Table of band gap and electronic permittivity for crystals of two elements

For 7 crystals of two elements, the table shows the band gap and electronic permittivity. These were obtained from PBE+D3(BJ) calculations in Quantum ESPRESSO 7.5. The crystal structures had been relaxed with PBE before these calculations.

```
crystal            band gap (eV)  electronic relative permittivity
AgI (zinc blende)          1.340                               5.1
SiC (wurtzite)             2.312                               7.1
AlN (NiAs type)            4.764                               5.3
SrCl2 (fluorite)           5.234                               2.9
MgO (wurtzite)             3.434                               3.0
CsCl (CsCl type)           5.006                               2.7
CsH (CsCl type)            2.608                               3.6
```

In most cases, a larger band gap goes with a lower electronic permittivity. The tendency fails for AlN and CsH. Of the two, AlN has the larger band gap, with 4.764 eV against 2.608 eV. But the electronic permittivity of AlN is higher: 5.3 against 3.6. Of all crystals in the table, SrCl2 has the largest band gap, at 5.234 eV. The smallest band gap belongs to AgI, at 1.340 eV.